Calculated ionisation energy, minimum direct gap and electron affinity of films with (010) faces that contain oxygen

Below are the ionisation energy, minimum direct gap and electron affinity of 9 films with (010) faces that contain oxygen. They were calculated, not measured. The method was rSCAN, and the program was VASP. The calculations used structures relaxed earlier with PBEsol.

```
crystal         crystal structure    film  ionisation energy (eV)  minimum direct gap (eV)  electron affinity (eV)
TiO2(010)                    Pbca  13.8 Å                     8.2                    2.672                   5.548
SiGeO4(010)                  Cmmm  15.3 Å                     8.1                    2.738                   5.408
TaVO5(010)                 P2_1/m   5.6 Å                     7.3                    2.512                   4.940
Na2SO4(010)                  Fddd   9.8 Å                     7.0                    5.173                   1.838
TiSiN2O(010)                   Cc  11.6 Å                     5.5                    2.141                   3.325
Bi2O3(010)                 P2_1/c  12.1 Å                     5.3                    2.731                   2.793
Li2HfO3(010)                 C2/c   4.5 Å                     5.1                    2.621                   2.445
CsRbCu2O4(010)               Amm2   7.6 Å                     4.0                    0.969                   3.381
HfO2(010)                  P2_1/c  10.3 Å                     3.8                    2.194                   1.609
```

The electron affinity ranges from 1.609 eV for HfO2(010) to 5.548 eV for TiO2(010). The table shows a tendency. A higher ionisation energy usually comes with a larger electron affinity. An exception appears with Na2SO4(010) and CsRbCu2O4(010). With 7.0 eV, Na2SO4(010) has the higher ionisation energy, while CsRbCu2O4(010) has 4.0 eV. The electron affinity of Na2SO4(010), 1.838 eV, is smaller than the 3.381 eV of CsRbCu2O4(010).